### Computed Debye temperature, density and Young's modulus for a set of crystals of space group Imma that contain oxygen

For 18 crystals of space group Imma that contain oxygen, the Debye temperature, density and Young's modulus were calculated with MACE-MPA-0, using MACE 0.3.16. The table collects the results.

```
crystal    elastic Debye temperature (K)  density (g/cm³)  Young's modulus (GPa)
CsAlSO                               309            3.542                     65
Mg2ZrO4                              602            3.955                    178
Sr3SiO                               317            3.985                     79
ScAlO3                               724            4.091                    229
MgScGaO4                             609            4.177                    186
MgAlInO4                             589            4.752                    197
SnSO                                 295            4.841                     70
BaLiCuO2                             277            4.847                     58
MgGa2O4                              615            5.145                    218
MgZnSnO4                             480            5.478                    156
CrCu2O4                              395            5.547                    101
ZnAlInO4                             535            5.584                    192
TiSnO3                               499            5.749                    181
Y2NbBiO7                             466            6.244                    187
ZnCdSb2O7                            507            6.465                    206
MgTiPtO4                             301            6.482                     75
Cd2SnO4                              334            6.643                    106
La2HfTiO7                            492            6.787                    221
```

- Crystals with a higher Debye temperature mostly have a higher Young's modulus as well.
- MgScGaO4 and La2HfTiO7 go against the tendency. With 609 K against 492 K, the Debye temperature of MgScGaO4 is higher, while its Young's modulus, 186 GPa, is lower than that of La2HfTiO7, 221 GPa.
- The trend also fails for Mg2ZrO4 relative to Y2NbBiO7. Although its Debye temperature is higher (602 K versus 466 K), Mg2ZrO4 has a Young's modulus of 178 GPa, which is lower than the 187 GPa of Y2NbBiO7.
- Of all entries, ScAlO3 shows the highest Debye temperature and BaLiCuO2 the lowest Debye temperature.